This entry collects the density, Young's modulus and static permittivity of 7 crystals of space group P2_1/c. All values come from PBEsol calculations run in VASP 6.6.1.

| crystal | density (g/cm³) | Young's modulus (GPa) | static relative permittivity |
|---|---|---|---|
| LiLa2TaO6 | 7.34 | 141.55 | 30.11 |
| HfGeO4 | 8.05 | 289.07 | 27.79 |
| TiO2 | 4.62 | 262.24 | 27.50 |
| ZrO2 | 5.86 | 232.57 | 20.33 |
| BaSnO2 | 6.16 | 67.97 | 17.00 |
| SrMgO4 | 4.09 | 125.95 | 11.07 |
| CaMgO4 | 3.22 | 113.99 | 10.11 |

There is a broad tendency for the density to follow the static permittivity, so that a higher static permittivity mostly comes with a higher density. Compare TiO2 with BaSnO2. The former has the higher static permittivity, 27.50 against 17.00, but its density is lower, 4.62 g/cm³ against 6.16 g/cm³.